## Computed lattice parameter a, band gap and maximum zone-centre phonon frequency without LO shift of crystals with the zinc-blende structure

The table summarizes the lattice parameter a, band gap and maximum zone-centre phonon frequency without LO shift computed for 12 crystals with the zinc-blende structure, using the r2SCAN method as implemented in the unnamed code.

```
crystal,a (Å),band gap (eV),"max. phonon at Γ, no LO shift (cm⁻¹)"
BeO,3.7960,7.79,726.3
BN,3.6102,5.00,1043.2
ZnSe,5.6654,1.87,204.3
AgI,6.5781,1.82,96.0
AlAs,5.6780,1.81,357.7
BSb,5.2485,0.86,598.0
GaBi,6.3540,0.00,183.4
NiN,4.2789,0.00,547.8
CoN,4.2143,0.00,643.0
FeAs,5.2027,0.00,337.2
CuTe,5.8399,0.00,185.0
ZnN,4.5234,0.00,422.7
```

In most cases, the lattice parameter a is smaller where the maximum zone-centre phonon frequency without LO shift is higher. This tendency is not followed by BSb and ZnN. Although the maximum zone-centre phonon frequency without LO shift of BSb is higher (598.0 cm⁻¹ against 422.7 cm⁻¹), its lattice parameter a of 5.2485 Å is larger than the 4.5234 Å of ZnN. Averaged over the 4 crystals that contain nitrogen, the lattice parameter a amounts to 4.1567 Å. The average over the rest of the table is 5.5453 Å. The lattice parameters a range from 3.6102 Å for BN to 6.5781 Å for AgI.